This table gives calculated values of the maximum shift of a host atom, defect formation energy and maximum gap near the Fermi level for 15 hydrogen interstitials in crystals that contain nitrogen. All values come from PBEsol calculations run in VASP.

| crystal | crystal structure | defect | max. shift of a host atom (Å) | defect formation energy (eV) | max. gap near the Fermi level (eV) |
|---|---|---|---|---|---|
| V3Ga3N8 | Pm | H interstitial, cell of 29 atoms | 0.530 | -0.608 | 0.7 |
| YSc3InN5 | R3m | H interstitial, cell of 31 atoms | 0.145 | 0.640 | 0.4 |
| AlIn2N3 | Imm2 | H interstitial, cell of 31 atoms | 0.174 | 1.088 | 0.5 |
| YScInN3 | Imm2 | H interstitial, cell of 31 atoms | 0.288 | 1.215 | 1.2 |
| Al3Ga2InN6 | P3m1 | H interstitial, cell of 37 atoms | 0.548 | 1.659 | 0.7 |
| Ge2SiN4 | Cc | H interstitial, cell of 29 atoms | 0.119 | 2.024 | 2.5 |
| Hf3N4 | I-43d | H interstitial, cell of 29 atoms | 0.145 | 2.080 | 1.0 |
| Si3Ge3N8 | P-6 | H interstitial, cell of 29 atoms | 0.162 | 2.363 | 3.2 |
| Mg4Si3SnN8 | P-4 | H interstitial, cell of 33 atoms | 0.386 | 2.376 | 2.1 |
| Si2GeN4 | Imma | H interstitial, cell of 29 atoms | 0.224 | 2.496 | 1.8 |
| GaN | wurtzite | H interstitial, +1% biaxial strain in the (0001) plane, cell of 37 atoms | 0.604 | 2.678 | 1.8 |
| LiSi2N3 | Cmc2_1 | H interstitial, cell of 37 atoms | 0.505 | 2.859 | 3.3 |
| Al7GaN8 | Pmm2 | H interstitial, cell of 33 atoms | 0.165 | 2.881 | 3.1 |
| Si5GeN8 | Pm | H interstitial, cell of 29 atoms | 0.467 | 2.882 | 2.8 |
| GaAl3N4 | Pm-3m | H interstitial, cell of 33 atoms | 0.239 | 3.956 | 1.7 |

The defect formation energy and the maximum gap near the Fermi level tend to move together in this table, although not every pair of crystals follows the pattern. Not every pair fits. Take the H interstitial in GaAl3N4 (defect formation energy 3.956 eV, maximum gap near the Fermi level 1.7 eV) and the H interstitial in Si3Ge3N8 (defect formation energy 2.363 eV, maximum gap near the Fermi level 3.2 eV): the H interstitial in GaAl3N4 has the higher defect formation energy, yet its maximum gap near the Fermi level is smaller. With 3.3 eV, the maximum gap near the Fermi level of the H interstitial in LiSi2N3 is the largest in this table. The maximum gap near the Fermi level of the H interstitial in YSc3InN5, 0.4 eV, is the smallest.

We treat the defects as neutral and take the pure elements as the source and sink for the exchanged atoms.